For 13 crystals that contain arsenic, the elastic constant C33 and Grüneisen parameter were calculated with PET-OMAD-S, using UPET 0.3.1, and are collected in the table below.

```
crystal            C33 (GPa)  Grüneisen parameter at 300 K
ScAsO4 (I4_1/amd)        347                           0.8
YAsO4 (I4_1/amd)         308                           0.7
WAs (I4_1md)             249                           1.6
CaRu2As2 (I4/mmm)        135                           1.8
In4AsP3 (R3m)            116                           0.6
Al2SbAs (P3m1)           115                           0.5
Ga3AsP2 (I-4m2)          111                           0.7
BAsO4 (I-4)              106                           0.4
Mg3As2 (P-3m1)            86                           1.6
In2SbAs (R3m)             86                           0.5
MgGeAs2 (I-42d)           68                           0.6
NaMgAs (P4/nmm)           60                           1.8
Ba2AsCl (R-3m)            35                           1.9
```

No crystal in the table has a Grüneisen parameter above that of Ba2AsCl, which is 1.9, and none has one below that of BAsO4, which is 0.4. In this table, the elastic constant C33 and the Grüneisen parameter show no clear relation to each other. A mean Grüneisen parameter of 0.6 is found for the 3 crystals that contain oxygen, against 1.2 for the remaining ones.